# Volume per atom and formation energy in crystals of space group C2 that contain platinum

This entry lists 11 crystals of space group C2 that contain platinum together with their volume per atom and formation energy, which I obtained from PBEsol calculations in VASP.

```
crystal     volume per atom (Å³)  formation energy (eV/atom)
Li3AgPt2H4                  10.0                      −0.360
FeNi2Pd2Pt                  13.0                      −0.032
PtSn3Se2S6                  23.2                      −0.424
Ni2Pt2RhRu                  13.1                       0.024
PdPtAs4                     19.5                      −0.312
Pd5Pt3Mo4                   14.7                      −0.257
Pd5Pt3W4                    14.7                      −0.234
Fe6NiPtB8                    8.2                      −0.350
CuPt                        13.4                      −0.098
V4Pd5Pt3                    14.0                      −0.425
LiAg3Pt2H4                  11.1                      −0.063
```

The largest volume per atom here belongs to PtSn3Se2S6, at 23.2 Å³. At the other end is Fe6NiPtB8, with 8.2 Å³. There is no clear tendency linking the volume per atom to the formation energy among these crystals. The formation energy hardly differs between PtSn3Se2S6 (−0.424 eV/atom) and V4Pd5Pt3 (−0.425 eV/atom), while the volume per atom does, 23.2 Å³ against 14.0 Å³.